Formation energy, density and volume per atom across crystals of space group P4/mmm that contain sulfur

For 11 crystals of space group P4/mmm that contain sulfur, the formation energy, density and volume per atom were calculated with PBE, using VASP 6.6.1. The results are collected in the table that follows. The column for mean atomic mass stands apart from the others, since it is obtained from the formula alone.

\begin{tabular}{lrrrr}
\hline
crystal & mean atomic mass (u) & formation energy (eV/atom) & density (g/cm³) & volume per atom (Å³) \\
\hline
Pb2SeS & 131.4 & -0.55 & 7.62 & 28.62 \\
CdHg3Te2S2 & 129.2 & -0.02 & 8.36 & 25.65 \\
Sn2Pb2TeSe2S & 121.2 & -0.43 & 6.80 & 29.59 \\
Cd2SeS & 84.0 & -0.47 & 6.25 & 22.32 \\
CuPbS2 & 83.7 & -0.07 & 6.62 & 20.99 \\
CdGe3Te2S2 & 81.2 & -0.10 & 5.53 & 24.38 \\
Na2HgSI & 81.1 & -0.83 & 4.29 & 31.36 \\
RuPbSO2 & 74.5 & -0.58 & 7.98 & 15.50 \\
Zn4P2S & 50.8 & 0.00 & 4.67 & 18.07 \\
SrTi2SnS6 & 49.4 & -1.08 & 3.80 & 21.61 \\
Mg2SO & 24.2 & -1.72 & 2.84 & 14.11 \\
\hline
\end{tabular}

A higher density usually goes along with a higher mean atomic mass, although the pattern is not strict. One departure from the rule concerns RuPbSO2 and Cd2SeS. Although RuPbSO2 has the higher density (7.98 g/cm³, compared with 6.25 g/cm³), its mean atomic mass of 74.5 u is lower than the 84.0 u of Cd2SeS.

With a volume per atom of 22.32 Å³, against 15.50 Å³ for RuPbSO2, the atoms of Cd2SeS are spread out enough to make it the less dense of the two, even though they are heavier. For the 4 members of the table that contain lead, the mean density comes to 7.25 g/cm³. The other crystals reach a mean of 5.11 g/cm³. Among these crystals, CdHg3Te2S2 has the highest density, at 8.36 g/cm³, and Mg2SO the lowest, at 2.84 g/cm³.